The table we put together listed the band gap and electronic permittivity of 9 crystals of space group R-3, all calculated with PBEsol in VASP.

```
crystal,band gap (eV),electronic relative permittivity
Ba2TaSbO6,1.659,6.230
MgZrB2O6,4.288,3.646
LuInO3,2.613,4.540
Na2WSnO6,2.858,4.780
SiSn3O8,1.281,5.256
MgAg2C2O6,1.310,3.733
CaSnO3,3.038,3.887
MgHfSe3,1.140,9.842
AlInB2O6,4.050,3.517
```

- When we lined up band gap against electronic permittivity, the crystals with a larger band gap mostly had a lower electronic permittivity, though not in every case.
- One exception was Na2WSnO6 against MgAg2C2O6. Na2WSnO6 had the larger band gap (2.858 eV against 1.310 eV), yet its electronic permittivity was higher, 4.780 against 3.733.
- For band gap, the range ran from 1.140 eV for MgHfSe3 up to 4.288 eV for MgZrB2O6.

The calculations said nothing about whether all of these crystals can be made. A few of them exist only on paper.